The following 6 crystals of space group Ibam are shown with band gap and density. The calculations used PBE and were run in the unnamed code. The mean atomic mass is not a calculated result. It follows from the formula.

```json
[
  {"crystal": "Zr", "band gap (eV)": 0.00, "density (g/cm³)": 6.467, "mean atomic mass (u)": 91},
  {"crystal": "BeTe2", "band gap (eV)": 0.23, "density (g/cm³)": 5.607, "mean atomic mass (u)": 88},
  {"crystal": "In2CdO2", "band gap (eV)": 0.32, "density (g/cm³)": 6.166, "mean atomic mass (u)": 75},
  {"crystal": "ZnSe2", "band gap (eV)": 0.86, "density (g/cm³)": 5.252, "mean atomic mass (u)": 74},
  {"crystal": "BP", "band gap (eV)": 0.00, "density (g/cm³)": 2.808, "mean atomic mass (u)": 21},
  {"crystal": "PN2", "band gap (eV)": 0.00, "density (g/cm³)": 2.189, "mean atomic mass (u)": 20}
]
```

The band gap does not follow the density in any clear way.